# Ionisation energy and band gap across a set of films that contain oxygen

The table lists the ionisation energy and band gap of 11 films that contain oxygen, all calculated with SCAN in VASP. Structure relaxation was done first, with r2SCAN, and the values here build on those structures.

| crystal | crystal structure | film | ionisation energy (eV) | band gap (eV) |
|---|---|---|---|---|
| NaIO4(001) | I4_1/a | 5.9 Å | 8.661 | 2.9 |
| GeO2(0001) | P3_221 | 7.6 Å | 8.614 | 3.3 |
| SiGeO4(100) | Cmmm | 15.2 Å | 8.364 | 3.5 |
| PbO2(001) | rutile | 3.4 Å | 8.239 | 1.4 |
| ScAsO4(110) | I4_1/amd | 4.8 Å | 8.236 | 3.9 |
| V2CdO6(010) | C2/m | 7.2 Å | 7.781 | 3.1 |
| BiVO4(001) | I4_1/a | 8.7 Å | 7.521 | 2.2 |
| NaReO4(101) | I4_1/a | 9.8 Å | 7.452 | 4.1 |
| HfO2(100) | Pca2_1 | 10.4 Å | 7.449 | 4.6 |
| MgGeO2(001) | Pnma | 15.1 Å | 5.465 | 1.8 |
| NaHO(010) | P2_1/m | 8.4 Å | 4.480 | 3.2 |

The band gap spans from PbO2(001), at 1.4 eV, to HfO2(100), at 4.6 eV. Sorting by ionisation energy does not put the band gap in any recognisable order. The ionisation energy barely separates BiVO4(001) (7.521 eV) from NaReO4(101) (7.452 eV). The band gap does: 2.2 eV against 4.1 eV.